Change in volume per atom and distance to the site's neighbours in a set of point defects in crystals that contain oxygen

Below you'll find change in volume per atom and distance to the site's neighbours of 8 point defects in crystals that contain oxygen, as calculated with MACE-MPA-0 in MACE.

```
crystal     crystal structure                                            defect  change in volume (%)  mean distance to neighbours (Å)
ZnO                  wurtzite                                          5.56% Te                 2.943                             2.37
BaHf2PbO6                Pmm2                                           4.17% N                 0.278                             2.11
Ba2TiRuO6               Fm-3m                         V-doped, cell of 40 atoms                -0.264                             2.00
Ca2Ga2O5                 Ima2                                            25% Cd                 4.574                             2.19
IrO2                   rutile  25% Ga, +0.75% biaxial strain in the (001) plane                -1.829                             2.00
Ba2HfTaO6              P4/mmm                                           8.33% N                 0.055                             2.00
Sc2O3                   P-3m1                                           11.1% N                 0.559                             2.38
Ba2SrTi3O9               P4mm                        Nb-doped, cell of 30 atoms                 1.544                             2.03
```

There is a tendency for distance to the site's neighbours and change in volume per atom to rise together: where the distance to the site's neighbours is larger, the change in volume per atom is usually larger too. Not every crystal follows the trend. For Sc2O3 with 11.1% N the distance to the site's neighbours is 2.38 Å, larger than the 2.19 Å of Ca2Ga2O5 with 25% Cd, and still its change in volume per atom (0.559 %) is smaller than that of Ca2Ga2O5 with 25% Cd (4.574 %). Averaged over the 4 crystals that contain barium, the distance to the site's neighbours is 2.04 Å, compared with 2.23 Å for the rest.